Crystals of four elements: Young's modulus, Poisson's ratio and longitudinal speed of sound

The table lists the Young's modulus, Poisson's ratio and longitudinal speed of sound of 12 crystals of four elements. All values were calculated with Stillinger-Weber in LAMMPS.

\begin{tabular}{lrrrr}
\hline
crystal & structure & Young's modulus (GPa) & Poisson's ratio & longitudinal speed of sound (km/s) \\
\hline
Hg5TeSe2S2 & C222 & 51.9 & 0.34 & 3.17 \\
CdHgTeSe & R3m & 51.4 & 0.32 & 3.23 \\
ZnCd2HgTe4 & P-4m2 & 48.4 & 0.32 & 3.29 \\
Cd2HgTe2Se & Imm2 & 52.2 & 0.31 & 3.30 \\
Cd2HgTe2Se & I-4m2 & 53.5 & 0.31 & 3.32 \\
Cd3HgTe3S & Imm2 & 55.4 & 0.30 & 3.45 \\
ZnCd3Te2Se2 & Cmm2 & 64.8 & 0.29 & 3.84 \\
Cd6Te3SeS2 & Cm & 66.4 & 0.27 & 3.86 \\
Cd3Hg2SeS4 & I-4m2 & 81.5 & 0.28 & 4.09 \\
Cd4TeSeS2 & I-42m & 79.2 & 0.26 & 4.22 \\
Cd4TeSeS2 & I-4 & 79.6 & 0.25 & 4.22 \\
Zn3CdTe2Se2 & Fmm2 & 75.0 & 0.31 & 4.28 \\
\hline
\end{tabular}

- Crystals with a higher Young's modulus mostly have a higher longitudinal speed of sound.
- The tendency does not hold for Cd3Hg2SeS4 and Zn3CdTe2Se2. The Young's modulus of Cd3Hg2SeS4 is higher (81.5 GPa, against 75.0 GPa for Zn3CdTe2Se2). Its longitudinal speed of sound is lower (4.09 km/s, against 4.28 km/s).
- A further exception is Hg5TeSe2S2 compared with ZnCd2HgTe4. The Young's modulus of Hg5TeSe2S2 is higher, 51.9 GPa compared with 48.4 GPa. Yet its longitudinal speed of sound, 3.17 km/s, is lower than the 3.29 km/s of ZnCd2HgTe4.